Below you'll find mean nearest-neighbour distance and formation energy of 14 crystals of space group P3m1, as calculated with PBEsol in VASP 6.6.1. Keep in mind that the mean atomic mass is simply worked out from the formula.

| crystal | mean atomic mass (u) | mean nearest-neighbour distance (Å) | formation energy (eV/atom) |
|---|---|---|---|
| Si3Sn4Pb9 | 151.5 | 2.80 | 0.35 |
| SiGe3Sn3C | 76.8 | 2.41 | 0.53 |
| GaBP2 | 35.6 | 2.07 | -0.15 |
| Pb2SbI | 165.8 | 3.14 | -0.25 |
| In3Sb2As | 110.5 | 2.73 | -0.10 |
| AlIn3As3N | 76.3 | 2.36 | -0.14 |
| TiNb2Mo3N6 | 50.5 | 2.16 | -1.01 |
| AlIn2SbAs4 | 84.8 | 2.61 | -0.05 |
| Cd8Te4SeS3 | 99.1 | 2.61 | -0.45 |
| Ti2NbSiC4 | 33.1 | 1.98 | -0.06 |
| AlPbP | 88.4 | 2.49 | -0.16 |
| Ta3Si3Ge5C | 83.5 | 2.32 | 0.40 |
| In3Pb5 | 172.6 | 3.35 | 0.02 |
| Cd3HgTe3S | 119.1 | 2.71 | -0.34 |

Of all entries, SiGe3Sn3C shows the highest formation energy, 0.53 eV/atom, and TiNb2Mo3N6 the lowest, -1.01 eV/atom. There's no obvious connection between mean nearest-neighbour distance and formation energy in these numbers.